**Longitudinal speed of sound and minimum optical phonon frequency of crystals of space group R3m**

The longitudinal speed of sound and minimum optical phonon frequency given here for 12 crystals of space group R3m came from SevenNet-l3i5 calculations run in SevenNet 0.13.0.

```
crystal,longitudinal speed of sound (km/s),min. optical phonon at Γ (cm⁻¹)
Sc2Zn3O6,6.75,63.3
ZrSiC2,7.15,148.3
Co2NiIrSi8,5.69,47.5
CaZrPd2Sn2,4.00,54.6
AlInCdO4,5.85,69.5
NbWSiC,5.31,129.6
VWN,5.09,110.3
NiPtRu2Si8,5.35,50.3
Zn2In2CdO6,5.34,43.0
Hf2TaNb2C5,6.72,71.9
Zn3CdSe3S,4.05,53.6
CoPdSO,5.27,69.7
```

The highest minimum optical phonon frequency in the table belonged to ZrSiC2 (148.3 cm⁻¹), the lowest to Zn2In2CdO6 (43.0 cm⁻¹). Knowing the longitudinal speed of sound of a crystal here gave no clear indication of its minimum optical phonon frequency. The 3 crystals that contain carbon averaged 116.6 cm⁻¹ in minimum optical phonon frequency, while all other crystals averaged 62.4 cm⁻¹.